Below are transverse speed of sound and Poisson's ratio of 16 crystals that contain carbon. The values come from PBE calculations run in VASP 6.6.1.

```
crystal            transverse speed of sound (km/s)  Poisson's ratio
Si7GeC8 (P3m1)                                  7.1            0.163
Si5C7 (P1)                                      6.8            0.178
Ti2CN (P4/mmm)                                  6.2            0.199
HfTiC2 (P4/mmm)                                 4.4            0.203
Si3C (P-4m2)                                    5.4            0.233
NbMoCN (P3m1)                                   4.9            0.241
NaLiMgC2O6 (R3)                                 3.5            0.248
V4CN3 (Pm-3m)                                   5.3            0.269
TaMo3C4 (Pm-3m)                                 4.1            0.280
CrC (rock salt)                                 4.2            0.298
Zn5TeC2 (P-62m)                                 2.3            0.310
Hf2TiSi3C6 (P31m)                               3.4            0.318
TaRuC2 (P4/mmm)                                 3.1            0.335
MgNi3C (Pm-3m)                                  3.0            0.350
MoSiC2 (P-4m2)                                  3.6            0.352
HfSiC2 (P-4m2)                                  2.5            0.380
```

Of all entries, HfSiC2 shows the highest Poisson's ratio (0.380) and Si7GeC8 the lowest (0.163). The table shows Poisson's ratio falling as transverse speed of sound rises. Crystals with a higher transverse speed of sound mostly have a lower Poisson's ratio. An exception: MoSiC2 has a higher transverse speed of sound than Zn5TeC2 (3.6 km/s, 2.3 km/s), while its Poisson's ratio of 0.352 is higher than the 0.310 of Zn5TeC2. A further case runs against the trend. NaLiMgC2O6 has a transverse speed of sound of 3.5 km/s and a Poisson's ratio of 0.248, while CrC has 4.2 km/s and 0.298, so CrC has the higher transverse speed of sound of the two, yet its Poisson's ratio is higher.